Here are 8 crystals of two elements. We calculated their densities of states near the Fermi level with rVV10, using Quantum ESPRESSO. Structures first, then these numbers. The structures were relaxed with PBE+D3(BJ). The mean atomic mass is just the formula, worked out. No calculation needed.

```
crystal  structure  DOS within 0.2 eV of the Fermi level (states/eV per atom)  mean atomic mass (u)
Bi3Se4        R-3m                                                      0.391                   135
GaSe     rock salt                                                      0.408                    74
TaS2          R-3m                                                      0.479                    82
NbS2          R-3m                                                      0.568                    52
NbSe2         R-3m                                                      0.598                    84
BiSe     rock salt                                                      0.727                   144
NbO2          R-3m                                                      0.862                    42
NbSe2     P6_3/mmc                                                      0.871                    84
```

Compare the density of states near the Fermi level with the mean atomic mass. There's no clear pattern in this table. Which crystal has the highest density of states near the Fermi level? That's NbSe2 (P6_3/mmc), at 0.871 states/eV per atom. The lowest belongs to Bi3Se4, at 0.391 states/eV per atom.